### Table of band gaps: crystals with the rock-salt structure

For 10 crystals with the rock-salt structure, the band gaps below were computed with PBE using GPAW with local orbitals. The column of mean atomic mass is taken from the formula alone.

```
crystal,band gap (eV),mean atomic mass (u)
NaCl,4.98,29
LiI,4.19,67
CaSe,2.11,60
ZnO,0.69,41
AgBr,0.67,94
PbSe,0.47,143
SnSe,0.00,99
HfC,0.00,95
HfN,0.00,96
InP,0.00,73
```

Crystals with a higher mean atomic mass mostly have a smaller band gap. Compare PbSe and HfC: the mean atomic mass is 143 u against 95 u, so higher for PbSe, but the band gap of PbSe, 0.47 eV, is larger than the 0.00 eV of HfC.

Measured band gaps are usually larger than those from PBE.